### Data set: bulk modulus and elastic constant C44 of crystals that contain lithium

Each row of the table corresponds to one of 14 crystals that contain lithium and gives its bulk modulus and elastic constant C44. The values were calculated with PET-OMat-S using UPET.

| crystal | structure | bulk modulus (GPa) | C44 (GPa) |
|---|---|---|---|
| Li3Sb | P6_3/mmc | 28.00 | 16.0 |
| K2LiFeH6 | P4/mmm | 29.17 | 29.7 |
| Li2Ag | P6/mmm | 33.44 | 9.1 |
| CsLiCoF4 | P4/mmm | 34.71 | 0.8 |
| LiBePS4 | I-4 | 36.36 | 29.3 |
| LiLa2ZnIn2 | P-6m2 | 39.73 | 19.3 |
| LiHf2 | I4/mmm | 42.14 | 40.5 |
| LiY3Mg2Pd2 | R-3m | 43.00 | 26.0 |
| CaLi3MnP3 | R-3 | 45.39 | 33.4 |
| Li4CuAgAs2 | R3m | 58.57 | 22.1 |
| LiMn2NiSb2 | R3m | 69.13 | 28.2 |
| NaLiHfWO6 | R3 | 109.73 | 86.5 |
| LiNbTeO6 | R3 | 112.31 | 112.9 |
| LiRu3Si2 | P6/mmm | 154.61 | 93.2 |

The elastic constant C44 ranges from 0.8 GPa for CsLiCoF4 up to 112.9 GPa for LiNbTeO6. The bulk moduli and elastic constants C44 in the table broadly rise together, so that a crystal with a higher bulk modulus usually also has a higher elastic constant C44. An example that runs the other way is LiLa2ZnIn2, whose bulk modulus of 39.73 GPa is higher than the 29.17 GPa of K2LiFeH6, while its elastic constant C44, 19.3 GPa, is lower than the 29.7 GPa found for K2LiFeH6. In addition, the data set shows LiMn2NiSb2 with a higher bulk modulus than LiHf2 (69.13 GPa and 42.14 GPa, respectively), and LiMn2NiSb2 still ends up with a lower elastic constant C44, 28.2 GPa as opposed to 40.5 GPa.